Each of the 13 crystals that contain iron below appears with its shear modulus and longitudinal speed of sound, computed with EAM in LAMMPS.

| crystal | structure | shear modulus (GPa) | longitudinal speed of sound (km/s) |
|---|---|---|---|
| Fe4Pt | I4/mmm | 86 | 5.2 |
| FeNi6Pd | P4/mmm | 66 | 5.2 |
| Fe3CoNi2 | C2/m | 48 | 4.9 |
| Fe2CoNi2Pt3 | Pmmm | 46 | 4.1 |
| FeNi4Pt3 | I4/mmm | 54 | 4.3 |
| Fe2Ni5 | C2/m | 125 | 6.8 |
| Zr2FeNi3 | R-3m | 73 | 5.5 |
| FeNiPt2 | P2/m | 55 | 4.1 |
| FeNi2Pt | R-3m | 52 | 4.3 |
| FeCoPd | Imm2 | 50 | 5.0 |
| Fe2Ni5Pt | Pmm2 | 64 | 4.9 |
| FeCoNi2 | P-3m1 | 64 | 5.3 |
| FeNiPd2 | P4/mmm | 50 | 4.8 |

A mean longitudinal speed of sound of 4.5 km/s holds for the 6 crystals that contain platinum, against 5.4 km/s for all others. Where the shear modulus is higher, the longitudinal speed of sound is in most cases higher too. One case against the tendency: FeNiPt2, with a higher shear modulus than Fe3CoNi2 (55 GPa against 48 GPa), has a longitudinal speed of sound of 4.1 km/s, which is lower than the 4.9 km/s of Fe3CoNi2. Likewise, the pair of FeNi4Pt3 and FeCoPd does not follow the pattern, since FeNi4Pt3 has the higher shear modulus (54 GPa against 50 GPa) while its longitudinal speed of sound (4.3 km/s) is lower than that of FeCoPd (5.0 km/s).